We report here the formation energy and maximum atomic spin moment of 10 crystals that contain copper. Each value comes from an AM05 calculation run in SIESTA 5.4.2.

```
crystal             formation energy (eV/atom)  max. spin moment of an atom (μB)
Ti2CoCu (P4mm)                         −0.1315                              0.41
K2FeCuCl6 (P4/mmm)                     −1.2289                              3.58
Cu2NCl (P3m1)                           0.2274                              0.28
LiFe2CuO6 (R32)                        −1.1071                              1.94
K2FeCuBr6 (P4/mmm)                     −1.0184                              3.48
K2FeCuF6 (P4/mmm)                      −2.2942                              3.90
K2FeCuH6 (P4/mmm)                       0.0128                              1.98
Mn3CuF8 (P2/m)                         −2.1847                              4.56
ZnCdCu2O4 (Pm)                         −0.7306                              0.00
CoNiCu (C2)                             0.1013                              1.58
```

Of all entries, ZnCdCu2O4 shows the smallest maximum atomic spin moment, 0.00 μB, and Mn3CuF8 the largest, 4.56 μB. There is a general tendency for the formation energy to be lower in crystals whose maximum atomic spin moment is larger. An exception is found in CoNiCu and ZnCdCu2O4. The maximum atomic spin moment is 1.58 μB for CoNiCu and 0.00 μB for ZnCdCu2O4, so CoNiCu has the larger maximum atomic spin moment, while its formation energy, 0.1013 eV/atom, is higher than that of ZnCdCu2O4, −0.7306 eV/atom. The series K2FeCuF6 3.90 μB, K2FeCuCl6 3.58 μB, K2FeCuBr6 3.48 μB replaces one element by the next one down the same group, and the maximum atomic spin moment decreases with every step.